### Results for films that contain zinc: ionisation energy, minimum direct gap and electron affinity

Below are 20 films that contain zinc with their ionisation energy, minimum direct gap and electron affinity. The values come from calculations with r2SCAN, run in the unnamed plane-wave code. The structures were relaxed with PBEsol before these calculations.

\begin{tabular}{lrrrrr}
\hline
crystal & crystal structure & film & ionisation energy (eV) & minimum direct gap (eV) & electron affinity (eV) \\
\hline
ScZnAlO4(11-20) & R3m & 4.8 Å & 5.981 & 3.5 & 2.54 \\
SrZn2Sb2(11-20) & P-3m1 & 9.0 Å & 3.924 & 1.1 & 2.92 \\
Mg2Zn3S5(11-20) & R3m & 5.8 Å & 6.336 & 3.4 & 2.95 \\
Zn4Se3S(11-20) & R3m & 3.9 Å & 6.085 & 3.0 & 3.06 \\
MgZn2CdS4(11-20) & P3m1 & 3.9 Å & 6.540 & 3.4 & 3.17 \\
MgZnO2(11-20) & P3m1 & 4.9 Å & 5.777 & 2.6 & 3.18 \\
Mg3ZnO4(10-10) & – & 12 Å, Zn at the surface & 5.910 & 3.2 & 3.25 \\
ScZnInO4(11-20) & R3m & 5.1 Å & 5.590 & 2.2 & 3.38 \\
ZnBe2CdTe3Se(010) & Cm & 10.3 Å & 5.722 & 2.6 & 3.38 \\
Zn2Cd2TeS3(11-20) & P3m1 & 6.1 Å & 5.782 & 2.3 & 3.51 \\
MgZn3O4(010) & Cm & 4.9 Å & 5.960 & 2.3 & 3.63 \\
ZnCd3HgTe5(010) & Cm & 9.1 Å & 5.402 & 1.7 & 3.70 \\
Zn2CdHgS4(11-20) & P3m1 & 5.9 Å & 6.216 & 2.4 & 3.81 \\
ZnHgSeS(11-20) & R3m & 4.1 Å & 5.900 & 2.1 & 3.84 \\
ZnHg4Te4Se(11-20) & R3m & 9.0 Å & 5.212 & 1.0 & 4.18 \\
ZnBeGeSnP4(100) & I-4 & 8.1 Å & 5.149 & 1.0 & 4.26 \\
ScZn2Te3H(11-20) & P-6m2 & 5.8 Å & 5.386 & 1.0 & 4.49 \\
MgZn4O5(100) & I-4 & 14.4 Å & 6.178 & 1.6 & 4.59 \\
Zn3CdO4(11-20) & P3m1 & 6.6 Å & 6.113 & 1.5 & 4.63 \\
ZnSnO3(001) & – & 12 Å, O at the surface & 8.129 & 2.2 & 5.94 \\
\hline
\end{tabular}

Averaged over the 6 crystals that contain sulfur, the minimum direct gap is 2.8 eV. For the others it is 2.0 eV. Where the minimum direct gap is larger, the electron affinity is mostly smaller. One exception is Zn2CdHgS4(11-20) against SrZn2Sb2(11-20). Zn2CdHgS4(11-20) has the larger minimum direct gap (2.4 eV against 1.1 eV), but its electron affinity is larger: 3.81 eV against 2.92 eV. ZnSnO3(001) and ZnHg4Te4Se(11-20) likewise do not follow the tendency. With 2.2 eV, the minimum direct gap of ZnSnO3(001) is larger than the 1.0 eV of ZnHg4Te4Se(11-20). Its electron affinity of 5.94 eV is nonetheless larger than 4.18 eV.